Calculated values of defect formation energy and gap between filled and empty levels for 13 selenium vacancies in crystals that contain sulfur are collected in the table. The calculations used PBE+D3(BJ) in Quantum ESPRESSO 7.5.

| crystal | crystal structure | defect | defect formation energy (eV) | gap between filled and empty levels (eV) |
|---|---|---|---|---|
| Al4TeSe2S | P3m1 | Se vacancy (site 1 of 2), cell of 31 atoms | 3.5 | 0.138 |
| Al2SeS | P-6m2 | Se vacancy, cell of 31 atoms | 3.1 | 0.835 |
| Ga4Se3S | Imm2 | Se vacancy (site 1 of 3), cell of 31 atoms | 2.9 | 0.311 |
| Ga8Se7S | P1 | Se vacancy (site 6 of 7), cell of 31 atoms | 2.9 | 0.213 |
| In4TeSe2S | P3m1 | Se vacancy (site 1 of 2), cell of 31 atoms | 2.4 | 0.306 |
| In2SeS | P-3m1 | Se vacancy, cell of 31 atoms | 2.1 | 0.517 |
| GaIn3Se2S2 | P3m1 | Se vacancy (site 2 of 2), cell of 31 atoms | 2.0 | 0.532 |
| Bi2Sb2Se3S3 | R3m | Se vacancy (site 2 of 3), cell of 29 atoms | 1.8 | 0.437 |
| Sb2TeSeS | R3m | Se vacancy, cell of 34 atoms | 1.8 | 0.077 |
| GaInSeS | P-6m2 | Se vacancy, cell of 31 atoms | 1.7 | 0.642 |
| Sb2SeSI2 | P2_1/m | Se vacancy, cell of 23 atoms | 1.4 | 1.280 |
| Sn2SeS3 | P3m1 | Se vacancy, +1% biaxial strain in the (0001) plane, cell of 23 atoms | 1.4 | 0.110 |
| SnSeS | P3m1 | Se vacancy (site 1 of 3), cell of 35 atoms | 1.3 | 0.218 |

- With 3.5 eV, the Se vacancy in Al4TeSe2S has the highest defect formation energy in the table, while the Se vacancy in SnSeS has the lowest, 1.3 eV.
- Here, knowing the gap between filled and empty levels of a crystal says little about its defect formation energy.
- The 3 crystals that contain antimony have a mean defect formation energy of 1.7 eV, the others one of 2.3 eV.